# Calculated net spin moments per atom for crystals that contain iron

For 11 crystals that contain iron, the net spin moments per atom were calculated at the LDA level using CP2K 2026.2. The results are collected in the following table. These calculations start from structures relaxed with PBEsol. Note on the columns: the mean atomic mass is obtained from the formula, not from the calculations.

| crystal | structure | mean atomic mass (u) | net moment per atom (μB) |
|---|---|---|---|
| FeCo2Ge | Heusler | 61.6 | 1.395 |
| Fe3C | Pnma | 44.9 | 1.348 |
| TlFeCo2 | Heusler | 94.5 | 1.327 |
| InFeCo2 | Heusler | 72.1 | 1.294 |
| GaFeCo2 | Heusler | 60.9 | 1.261 |
| AlFeCo2 | Heusler | 50.2 | 1.239 |
| Fe2B | I4/mcm | 40.8 | 1.203 |
| Fe2NiB | Pnma | 45.3 | 1.057 |
| K3FeF6 | Fm-3m | 28.7 | 0.500 |
| FeP | Pnma | 43.4 | 0.182 |
| Na2FeSnS4 | I-42m | 43.6 | 0.000 |

As a rule, though not without exception, a crystal with a higher mean atomic mass also has a larger net spin moment per atom. Compare GaFeCo2 and Fe3C: the mean atomic mass is 60.9 u for GaFeCo2 and 44.9 u for Fe3C, so GaFeCo2 has the higher mean atomic mass. Its net spin moment per atom, however, is smaller: 1.261 μB against 1.348 μB.

Likewise, TlFeCo2 has a higher mean atomic mass than FeCo2Ge, 94.5 u against 61.6 u, while the net spin moment per atom of TlFeCo2 is smaller than that of FeCo2Ge, 1.327 μB against 1.395 μB. Split the table into the 5 crystals that contain cobalt and the rest. The mean net spin moment per atom is 1.303 μB for the first group and 0.715 μB for the second.